# Calculated mean nearest-neighbour distance, shear modulus, bulk modulus and formation energy of crystals of three elements

The table lists the mean nearest-neighbour distance, shear modulus, bulk modulus and formation energy of 13 crystals of three elements, all calculated with PET-OMat-S in UPET.

| crystal | mean nearest-neighbour distance (Å) | shear modulus (GPa) | bulk modulus (GPa) | formation energy (eV/atom) |
|---|---|---|---|---|
| TlCo3N (Pm-3m) | 2.106 | 75.7 | 181.2 | 0.1411 |
| NbVN2 (Fdd2) | 2.113 | 219.6 | 322.4 | -1.1287 |
| Nb3V2N5 (I4/mmm) | 2.131 | 126.8 | 279.8 | -0.9464 |
| TiMoN2 (P4/mmm) | 2.139 | 83.4 | 280.0 | -0.9360 |
| TaNbC (P2_1/m) | 2.193 | 99.5 | 220.9 | -0.5711 |
| Zr2PN (R-3m) | 2.411 | 103.7 | 176.7 | -1.4785 |
| Si3Ge10Sn3 (Imm2) | 2.475 | 37.0 | 53.9 | 0.0538 |
| Ga5SbAs4 (R3m) | 2.506 | 35.5 | 55.4 | -0.2734 |
| Co3IrW2 (R-3m) | 2.509 | 120.6 | 254.2 | 0.0181 |
| Pd6Si2Ge (P-6) | 2.509 | 48.9 | 165.3 | -0.6522 |
| NbCo2Ag (Pm-3m) | 2.574 | 49.7 | 153.9 | 0.1328 |
| In3SbP2 (Pm) | 2.623 | 26.2 | 47.5 | -0.1542 |
| Zn2TeSe (P4/mmm) | 2.784 | 30.0 | 64.8 | -0.2527 |

The shear modulus ranged from 26.2 GPa for In3SbP2 to 219.6 GPa for NbVN2. The bulk modulus tended to follow the shear modulus. Crystals whose shear modulus was higher generally showed a higher bulk modulus. The tendency did not hold for Zr2PN and TiMoN2. Zr2PN had a shear modulus of 103.7 GPa and a bulk modulus of 176.7 GPa, while TiMoN2 had 83.4 GPa and 280.0 GPa, so the higher shear modulus came with the lower bulk modulus. A mean shear modulus of 121.8 GPa was found for the 5 crystals that contain nitrogen, compared with 55.9 GPa for the remaining ones.